The following table presents the mean nearest-neighbour distance and surface energy of 8 films that contain zinc, as calculated with PET-MAD-S 1.6 using UPET 0.3.1.

| crystal | crystal structure | film | mean nearest-neighbour distance (Å) | surface energy (J/m²) |
|---|---|---|---|---|
| MgZn2CdO4(010) | Amm2 | 8.0 Å | 1.83 | 2.30 |
| ZnGeO3(11-20) | R-3 | 10.0 Å | 1.86 | 1.41 |
| InGaZnO4(11-20) | R3m | 4.9 Å | 1.93 | 1.37 |
| CaHfZnIr(110) | F-43m | 4.7 Å | 2.67 | 0.77 |
| ZnS(11-20) | R3m | 5.8 Å | 2.27 | 0.56 |
| Zn5Se2S3(11-20) | R3m | 5.7 Å | 2.31 | 0.50 |
| ZnCl2(100) | Pna2_1 | 9.6 Å | 2.20 | 0.33 |
| ZnCd4Te5(100) | Imm2 | 6.9 Å | 2.72 | 0.32 |

The values of the surface energy span the interval between 0.32 J/m², found for ZnCd4Te5(100), and 2.30 J/m², found for MgZn2CdO4(010). Crystals with a higher surface energy generally have a smaller mean nearest-neighbour distance, although the relation is not strict. CaHfZnIr(110) and ZnCl2(100) do not follow the tendency. The surface energy is 0.77 J/m² for CaHfZnIr(110) and 0.33 J/m² for ZnCl2(100), so higher for CaHfZnIr(110), while the mean nearest-neighbour distance of CaHfZnIr(110) (2.67 Å) is larger than that of ZnCl2(100) (2.20 Å). Among the crystals in the table, 3 contain oxygen. Their mean surface energy is 1.69 J/m², compared with 0.50 J/m² for the remainder.